# The volume per atom, density and formation energy of crystals of space group Imm2

In the table that follows, 12 crystals of space group Imm2 are listed together with their volume per atom, density and formation energy, as calculated with PET-MAD-S 1.6 in UPET. The mean atomic mass given in the table is not a result of the calculations but follows directly from the formula. Not all of the crystals considered here are necessarily accessible in practice. Calculations of this kind do not decide that question, and some of the crystals exist only on paper.

| crystal | volume per atom (Å³) | density (g/cm³) | formation energy (eV/atom) | mean atomic mass (u) |
|---|---|---|---|---|
| AlIn2As3 | 26.4 | 5.04 | -0.45 | 80 |
| Cd3Se2S | 27.6 | 5.28 | -0.78 | 88 |
| SnPb2TeSe2 | 30.8 | 7.35 | -0.52 | 136 |
| Si3Ge | 20.8 | 3.13 | 0.02 | 39 |
| Si3Ge2Sn | 23.3 | 4.14 | 0.08 | 58 |
| Sn5Te2Se2S | 29.5 | 5.85 | -0.34 | 104 |
| GaIn2SbAs2 | 28.6 | 5.53 | -0.31 | 95 |
| Zn3Ag | 14.9 | 8.45 | -0.05 | 76 |
| Al2InN3 | 11.9 | 4.89 | -1.10 | 35 |
| Cs2NF | 26.9 | 4.61 | -0.42 | 75 |
| Sc4Cu4Se7S | 23.7 | 4.46 | -1.17 | 64 |
| SnPb4SeS4 | 26.9 | 7.12 | -0.64 | 115 |

In general, a higher density is accompanied by a higher mean atomic mass, although the relation is not strict. Comparison of Zn3Ag with Sn5Te2Se2S shows a departure from this pattern. The density of Zn3Ag is higher (8.45 g/cm³ compared with 5.85 g/cm³), whereas its mean atomic mass is lower (76 u compared with 104 u).

That Sn5Te2Se2S is less dense than Zn3Ag, although its atoms are heavier, is due to the greater room they occupy. Each atom in Sn5Te2Se2S takes up 29.5 Å³ on average, as against 14.9 Å³ in Zn3Ag. A further exception is provided by Al2InN3 and Si3Ge2Sn. The higher density is found for Al2InN3 (4.89 g/cm³ against 4.14 g/cm³), yet its mean atomic mass of 35 u is lower than the 58 u obtained for Si3Ge2Sn. Despite the heavier atoms of Si3Ge2Sn, its density is lower than that of Al2InN3. This follows wholly from the larger volume per atom of Si3Ge2Sn, which is 23.3 Å³, compared with 11.9 Å³ for Al2InN3. The values of the density extend from 3.13 g/cm³, obtained for Si3Ge, up to 8.45 g/cm³, obtained for Zn3Ag.